For 18 crystals of three elements we calculated the density, volume per atom and band gap with PBE+D3, running SIESTA, and the results are summarised below. The mean atomic mass is not a calculated result but follows from the formula.

| crystal | structure | mean atomic mass (u) | density (g/cm³) | volume per atom (Å³) | band gap (eV) |
|---|---|---|---|---|---|
| K3LiBr4 | Pm-3m | 55.5 | 2.77 | 33.28 | 4.09 |
| Mg5Te4Se | R3m | 71.1 | 3.66 | 32.24 | 2.12 |
| CsRbO2 | Pmmn | 62.6 | 4.26 | 24.40 | 1.90 |
| ZnGeN2 | Pna2_1 | 41.5 | 5.88 | 11.71 | 1.78 |
| GaIn2Sb3 | Cm | 110.8 | 5.46 | 33.72 | 0.00 |
| Hg7Se2S5 | I-4m2 | 123.0 | 7.47 | 27.35 | 0.00 |
| ZnCdTe2 | Pmn2_1 | 108.2 | 5.76 | 31.22 | 1.08 |
| SiGe5Sn2 | Ama2 | 78.6 | 4.90 | 26.63 | 0.00 |
| Ga5SbAs4 | Cm | 77.0 | 5.14 | 24.87 | 0.00 |
| Na3LiF4 | Pm-3m | 19.0 | 2.70 | 11.67 | 6.59 |
| CaCdCl4 | C2/m | 49.0 | 3.10 | 26.27 | 3.74 |
| GaIn2As3 | I-4m2 | 87.4 | 5.29 | 27.45 | 0.00 |
| ZnGa2Te4 | Aem2 | 102.2 | 5.60 | 30.31 | 0.90 |
| HgCdTe2 | P-4m2 | 142.1 | 6.87 | 34.35 | 0.18 |
| ZnGa2Te4 | I-4 | 102.2 | 5.60 | 30.28 | 1.10 |
| LiH2N | Fddd | 5.7 | 1.26 | 7.58 | 3.39 |
| Mg2AsCl | R-3m | 39.7 | 3.05 | 21.67 | 0.59 |
| Hg6PbTe7 | R3m | 164.6 | 7.27 | 37.59 | 0.00 |

The largest volume per atom belongs to Hg6PbTe7 (37.59 Å³), the smallest volume per atom to LiH2N (7.58 Å³). Crystals with a higher mean atomic mass tend to have a larger volume per atom as well. The tendency does not hold for Hg7Se2S5 against K3LiBr4: the mean atomic mass is higher for Hg7Se2S5 (123.0 u against 55.5 u), whereas its volume per atom is smaller (27.35 Å³ against 33.28 Å³). The mean volume per atom is 17.51 Å³ for the 3 crystals that contain lithium and 28.00 Å³ for the others.